We ran MS2 calculations in VASP on 15 crystals of three elements, and the table shows the resulting effective hole mass and density.

| crystal | structure | hole mass (mₑ) | density (g/cm³) |
|---|---|---|---|
| Cs2HI | P4/mbm | 3.6 | 3.788 |
| CdPbS2 | P-4m2 | 0.8 | 5.279 |
| InBN2 | P-4m2 | 0.3 | 6.431 |
| CaMg2N2 | P-3m1 | 0.5 | 2.976 |
| YAlO3 | P3m1 | 1.3 | 4.533 |
| HfGeO4 | I-4m2 | 3.5 | 7.092 |
| MgPbSe2 | P6_3mc | 0.6 | 5.081 |
| SiGe3O8 | Immm | 1.3 | 5.686 |
| Ta2MoO8 | Cmm2 | 2.4 | 6.388 |
| CsLuS2 | R-3m | 0.5 | 5.648 |
| Sc2AlN3 | Immm | 0.4 | 4.198 |
| YAlO3 | cubic perovskite | 0.7 | 5.472 |
| YVO4 | I4_1/amd | 4.2 | 4.213 |
| SrSb2O6 | P-31m | 3.9 | 5.390 |
| MgZnO2 | P4/mmm | 0.7 | 5.299 |

Knowing the density of a crystal here does not tell you much about its effective hole mass, since the two are not related in any obvious way. The highest density in the table belongs to HfGeO4 (7.092 g/cm³), and the lowest to CaMg2N2 (2.976 g/cm³).